For each of 12 crystals that contain oxygen, the table gives the shear modulus, maximum zone-centre phonon frequency without LO shift and bulk modulus, computed with PBE+U using the unnamed code.

| crystal | structure | shear modulus (GPa) | max. phonon at Γ, no LO shift (cm⁻¹) | bulk modulus (GPa) |
|---|---|---|---|---|
| La2ZrPbO6 | R-3 | 43 | 617.62 | 87 |
| HfGeO4 | F-43m | 18 | 988.66 | 94 |
| SrCeO3 | P3m1 | 27 | 506.11 | 103 |
| SnSiO4 | F-43m | 22 | 1060.88 | 105 |
| TiSiO4 | F-43m | 26 | 1051.41 | 111 |
| GaInCu2O4 | P-3m1 | 39 | 687.01 | 126 |
| Li2ZrWO6 | P4/m | 82 | 851.37 | 134 |
| ScGaCu2O4 | P-3m1 | 46 | 707.04 | 135 |
| AlGaCu2O4 | P-3m1 | 62 | 742.30 | 153 |
| Sr2ZrNbO6 | P4/mmm | 83 | 688.00 | 162 |
| ZrGeO4 | Cmmm | 103 | 756.55 | 199 |
| HfGeO4 | Cmmm | 109 | 769.60 | 205 |

Plotting the shear modulus against the maximum zone-centre phonon frequency without LO shift for these crystals would give a scatter with no clear trend.